## Table of density and lattice parameter c for crystals of space group Cm

Below are 6 crystals of space group Cm with their density and lattice parameter c. Every value comes from an SG4 calculation in VASP.

```
crystal,density (g/cm³),c (Å)
Al2AsN,3.875,5.6457
CuAgSi4P6,3.566,6.4935
CuAgSi4As6,4.807,6.8207
ThZrTiO6,6.331,7.1129
Zr2Hf2SeS7,5.158,7.2095
CuAgSi4Sb6,5.224,7.3687
```

- As a rule, though not without exceptions, a higher density goes with a larger lattice parameter c in this table.
- Al2AsN and CuAgSi4P6 go against the tendency. With 3.875 g/cm³ against 3.566 g/cm³, the density of Al2AsN is higher, while its lattice parameter c, 5.6457 Å, is smaller than that of CuAgSi4P6, 6.4935 Å.
- In the series CuAgSi4P6 3.566 g/cm³, CuAgSi4As6 4.807 g/cm³, CuAgSi4Sb6 5.224 g/cm³, only one element changes, moving down its group, and each step raises the density.